## Crystals of space group R-3c, calculated minimum optical phonon frequency, volume per atom and maximum zone-centre phonon frequency without LO shift

This table holds calculated minimum optical phonon frequency, volume per atom and maximum zone-centre phonon frequency without LO shift for 15 crystals of space group R-3c. The method was MACE-MPA-0, and the program was MACE 0.3.16.

```
crystal  min. optical phonon at Γ (cm⁻¹)  volume per atom (Å³)  max. phonon at Γ, no LO shift (cm⁻¹)
AlH3                              340.51                   8.9                                  1942
Al2S3                             160.07                  17.6                                   373
NbAl5                             134.90                  15.9                                   354
CrMo2N3                           106.60                   9.4                                   623
CdCO3                              90.75                  12.0                                  1350
Zr3C                               83.53                  18.9                                   458
In2S3                              57.47                  22.6                                   311
Ga2S3                              57.25                  18.8                                   325
Al5Cu                              48.60                  15.6                                   293
LaAlO3                             43.44                  11.2                                   716
ZrHgS3                            −37.10                  23.4                                   348
AlGaSe3                           −71.58                  22.7                                   265
YGaO3                            −106.12                  11.4                                   684
CdPbO3                           −162.40                  15.0                                   530
ScCoO3                           −224.52                  10.1                                   520
```

In most cases, where the volume per atom is larger, the maximum zone-centre phonon frequency without LO shift is lower. Zr3C goes against this. Its volume per atom is larger than that of Al5Cu (18.9 Å³ against 15.6 Å³). Yet its maximum zone-centre phonon frequency without LO shift is higher (458 cm⁻¹ against 293 cm⁻¹). In this table, imaginary frequencies are written as negative numbers. A structure with an imaginary frequency is not stable in this form.